Calculations with PBE, run in Quantum ESPRESSO, supplied the band gaps of the 16 crystals that contain oxygen collected in the table below. The geometry of each crystal came from an earlier relaxation with PBEsol, a method other than the one used for the values here. The mean atomic mass does not come from the calculations at all but simply from the composition in the formula.

| crystal | mean atomic mass (u) | band gap (eV) |
|---|---|---|
| BaCaHf2O6 (Pmm2) | 63.04 | 3.9 |
| TaCuO3 (R-3c) | 58.50 | 0.8 |
| CdAs2O6 (P-31m) | 39.81 | 2.2 |
| AlBiO4 (P-42_1m) | 49.99 | 0.6 |
| Li5TaO5 (C2/m) | 26.88 | 3.9 |
| NaBiO3 (R3c) | 55.99 | 0.5 |
| ScAuO3 (C2/c) | 57.98 | 1.1 |
| Nb2CO (R-3m) | 53.46 | 0.0 |
| Li2O (Pn-3m) | 9.96 | 2.8 |
| HfZn4SnO8 (F-43m) | 49.05 | 1.1 |
| TaBi2SbO8 (Cm) | 70.72 | 2.6 |
| TiO2 (P4_2/mnm) | 26.62 | 1.9 |
| Ba2LaAg3O7 (Pmmm) | 65.32 | 0.0 |
| CaAg2GeO4 (I-42m) | 49.06 | 0.5 |
| Ba2TiRuO6 (Pmm2) | 51.96 | 0.0 |
| TaNbBi2O8 (Pm) | 68.32 | 2.1 |

Comparing the band gap with the mean atomic mass reveals no obvious pattern among these crystals.

The calculations leave aside whether these crystals can all be synthesised, and indeed some of them are known only on paper.